For 11 crystals that contain niobium, Fermi velocities were computed with FLEUR MaX-R8.1 at the PBE level and are collected below. Prior to these calculations, the geometries were relaxed using r2SCAN. Unlike the other columns, the mean atomic mass comes from the formula alone.

```
crystal,mean atomic mass (u),mean Fermi velocity (×10⁵ m/s)
TaNbRe2 (C2/m),161.6,6.2
HfNbRe2 (C2/m),161.0,6.0
NbRe2Mo (C2/m),140.3,6.2
NbW2Mo (P2/m),139.1,7.6
NbRh (Pmma),97.9,4.0
NbGa2 (P6/mmm),77.5,4.5
TaNbC2 (P-6m2),74.5,5.9
ZrNbSi2 (Pmmm),60.1,5.1
NbN (NiAs type),53.5,4.5
TiNbN2 (P4/mmm),42.2,7.4
NbB2 (P6/mmm),38.2,8.2
```

We see no systematic dependence of mean atomic mass on Fermi velocity here. With 8.2 ×10⁵ m/s, the Fermi velocity of NbB2 is the highest in the set. At the other end, NbRh has 4.0 ×10⁵ m/s. HfNbRe2 and TaNbC2 have nearly equal Fermi velocities (6.0 ×10⁵ m/s and 5.9 ×10⁵ m/s) but clearly different mean atomic masses (161.0 u and 74.5 u).